The table lists maximum zone-centre phonon frequency without LO shift, volume per atom and density for 17 crystals of space group P-4m2, all calculated with PET-OMat-S in UPET.

| crystal | max. phonon at Γ, no LO shift (cm⁻¹) | volume per atom (Å³) | density (g/cm³) |
|---|---|---|---|
| Hf2CoPt3Si4 | 544.5 | 15.33 | 12.06 |
| GePbC2 | 617.4 | 15.27 | 8.26 |
| La2CuRhSb4 | 183.0 | 25.40 | 7.61 |
| Hg4TeSeS2 | 218.8 | 30.30 | 7.35 |
| Ca2AgAuSb4 | 170.5 | 25.46 | 7.11 |
| Sr3Hf3Al2C2 | 604.0 | 22.88 | 6.36 |
| Pb2TeS | 179.6 | 42.15 | 5.65 |
| LiAgSnSb2 | 225.5 | 28.44 | 5.57 |
| ZnCdSe2 | 185.1 | 26.62 | 5.23 |
| Ge3Sn | 247.9 | 27.01 | 5.17 |
| ScNbO4 | 629.1 | 10.98 | 5.09 |
| AlGa7As8 | 368.4 | 23.79 | 4.86 |
| Ga3AlAs4 | 365.9 | 23.75 | 4.68 |
| Li2FeCoP2 | 402.6 | 13.16 | 4.01 |
| AlPN2 | 586.4 | 10.86 | 3.29 |
| Al3C2F | 587.9 | 10.95 | 3.13 |
| AlBP2 | 670.1 | 16.04 | 2.58 |

At the top of the range, AlBP2 reaches a maximum zone-centre phonon frequency without LO shift of 670.1 cm⁻¹. At the bottom stands Ca2AgAuSb4 with 170.5 cm⁻¹. In most cases, the volume per atom is smaller where the maximum zone-centre phonon frequency without LO shift is higher. Against the trend, the volume per atom of AlBP2 (16.04 Å³) is larger than that of AlPN2 (10.86 Å³), even though the maximum zone-centre phonon frequency without LO shift of AlBP2 is higher, 670.1 cm⁻¹ against 586.4 cm⁻¹. Likewise, Hg4TeSeS2 has a higher maximum zone-centre phonon frequency without LO shift than Ca2AgAuSb4 (218.8 cm⁻¹ vs. 170.5 cm⁻¹), and still the volume per atom of Hg4TeSeS2, 30.30 Å³, is larger than that of Ca2AgAuSb4, 25.46 Å³. With a maximum zone-centre phonon frequency without LO shift of 183.0 cm⁻¹ and 179.6 cm⁻¹, La2CuRhSb4 and Pb2TeS are close, but their volume per atom differs clearly, 25.40 Å³ against 42.15 Å³. A mean maximum zone-centre phonon frequency without LO shift of 193.0 cm⁻¹ belongs to the 3 crystals that contain antimony. For the remaining crystals it is 443.4 cm⁻¹.